Values of band gap and mean nearest-neighbour distance for films with (11-20) faces that contain selenium

This table lists the band gap and mean nearest-neighbour distance of 6 films with (11-20) faces that contain selenium, calculated with r2SCAN+rVV10 in the unnamed plane-wave code.

```json
[
  {"crystal": "Zn4TeSe2S(11-20)", "crystal structure": "P3m1", "film": "10.0 Å", "band gap (eV)": 2.154, "mean nearest-neighbour distance (Å)": 2.3839},
  {"crystal": "Pb5Te3Se2(11-20)", "crystal structure": "R-3m", "film": "8.9 Å", "band gap (eV)": 1.191, "mean nearest-neighbour distance (Å)": 2.9567},
  {"crystal": "CdPbSeS(11-20)", "crystal structure": "R3m", "film": "6.3 Å", "band gap (eV)": 1.972, "mean nearest-neighbour distance (Å)": 2.6061},
  {"crystal": "SnPbSeS(11-20)", "crystal structure": "R3m", "film": "8.5 Å", "band gap (eV)": 1.189, "mean nearest-neighbour distance (Å)": 2.6856},
  {"crystal": "SnPb2Se3(11-20)", "crystal structure": "P-3m1", "film": "6.4 Å", "band gap (eV)": 0.000, "mean nearest-neighbour distance (Å)": 2.8879},
  {"crystal": "BeCdTeSe(11-20)", "crystal structure": "P3m1", "film": "12.5 Å", "band gap (eV)": 2.049, "mean nearest-neighbour distance (Å)": 2.3555}
]
```

- The band gap and the mean nearest-neighbour distance mostly move in opposite directions, so a larger band gap usually means a smaller mean nearest-neighbour distance.
- Zn4TeSe2S(11-20) doesn't follow this tendency: its band gap is larger than that of BeCdTeSe(11-20) (2.154 eV against 2.049 eV), yet its mean nearest-neighbour distance is larger (2.3839 Å against 2.3555 Å).
- The 3 crystals that contain tellurium have a mean band gap of 1.798 eV, the others one of 1.054 eV.